Formation energy, density and mean nearest-neighbour distance across crystals of three elements

We calculated formation energy, density and mean nearest-neighbour distance for 12 crystals of three elements with SevenNet-l3i5+D3(BJ), using SevenNet. The table gives the results. The mean atomic mass is not a calculated result but follows from the formula.

```
crystal           formation energy (eV/atom)  density (g/cm³)  mean atomic mass (u)  mean nearest-neighbour distance (Å)
Bi2SeO2 (I4/mmm)                       -1.08             9.53                105.79                               2.5158
ZrHfSe4 (Pmmn)                         -1.10             6.90                 97.60                               2.6864
HfSeS (P-3m1)                          -1.52             6.98                 96.51                               2.5814
Co2SiGe (P2_1)                         -0.53             8.04                 54.65                               2.3269
Sr2NF (R-3m)                           -2.02             4.62                 52.06                               2.6108
Zr3HfO8 (Immm)                         -3.40             6.18                 48.35                               2.1023
ScInN2 (Fd-3m)                         -0.97             6.48                 46.95                               2.2811
KSbO3 (R-3)                            -1.73             4.46                 41.77                               2.1310
NbNO (C2/m)                            -1.61             4.91                 40.97                               1.9456
Y3ScO6 (R3)                            -3.59             4.89                 40.77                               2.1689
ScInF6 (P-3m1)                         -3.20             4.46                 34.22                               2.1370
Li3AgH4 (R-3m)                         -0.24             3.22                 16.59                               2.0305
```

Where the mean nearest-neighbour distance is larger, the mean atomic mass is mostly higher as well. Y3ScO6 departs from this. Its mean nearest-neighbour distance is larger than that of Zr3HfO8 (2.1689 Å against 2.1023 Å), yet its mean atomic mass is lower (40.77 u against 48.35 u). A further deviation concerns Sr2NF and Bi2SeO2. Although Sr2NF has the larger mean nearest-neighbour distance (2.6108 Å, compared with 2.5158 Å for Bi2SeO2), its mean atomic mass is lower, at 52.06 u compared with 105.79 u for Bi2SeO2. The mean nearest-neighbour distance ranges from 1.9456 Å for NbNO to 2.6864 Å for ZrHfSe4. Similar mean nearest-neighbour distance does not mean similar mean atomic mass: HfSeS and Sr2NF have 2.5814 Å and 2.6108 Å, but 96.51 u and 52.06 u.